The ionisation energy, band gap and electron affinity given here for 14 films that contain selenium are results of LDA calculations carried out with CP2K 2026.2. The crystal structures were relaxed with r2SCAN before these calculations.

```
crystal            crystal structure    film  ionisation energy (eV)  band gap (eV)  electron affinity (eV)
Zn5SeS4(100)                    Imm2   3.8 Å                   6.100           2.79                    3.31
CaSe(001)                  rock salt  11.8 Å                   5.094           2.11                    2.98
Zn2CdSeS2(100)                 I-4m2   5.9 Å                   5.806           1.73                    4.08
InAgSe2(11-20)                  P3m1   4.3 Å                   5.861           1.68                    4.18
Cd2SeS(11-20)                   P3m1   8.4 Å                   6.082           1.60                    4.49
CdPbTeSe(11-20)                  R3m   4.3 Å                   5.308           1.59                    3.72
Zn2CdSe3(11-20)                 P3m1   8.2 Å                   5.781           1.57                    4.22
MgCdSe2(11-20)                  R-3m   3.9 Å                   5.522           1.20                    4.32
Pb5Se2S3(11-20)                 R-3m   8.5 Å                   4.812           1.07                    3.74
Cd3SeS2(11-20)                 P-3m1   3.9 Å                   5.488           0.94                    4.54
CdHg2Te2Se(11-20)               P3m1   9.2 Å                   5.299           0.89                    4.41
Sn2Pb3Se4S(11-20)                R3m   8.5 Å                   4.695           0.87                    3.82
TlAgSe(010)                     Pnma   6.9 Å                   4.926           0.74                    4.18
Hg5TeSe4(100)                  I-4m2   6.6 Å                   5.257           0.56                    4.70
```

Crystals with a larger band gap tend to have a higher ionisation energy as well. This does not hold for CaSe(001) and Zn2CdSe3(11-20). The band gap of CaSe(001) is larger, 2.11 eV against 1.57 eV, while its ionisation energy is lower, 5.094 eV against 5.781 eV.

Crystals that contain zinc, 3 in number, have a mean band gap of 2.03 eV. For the others the mean is 1.20 eV. Among the crystals listed, the band gap is largest for Zn5SeS4(100) at 2.79 eV and smallest for Hg5TeSe4(100) at 0.56 eV.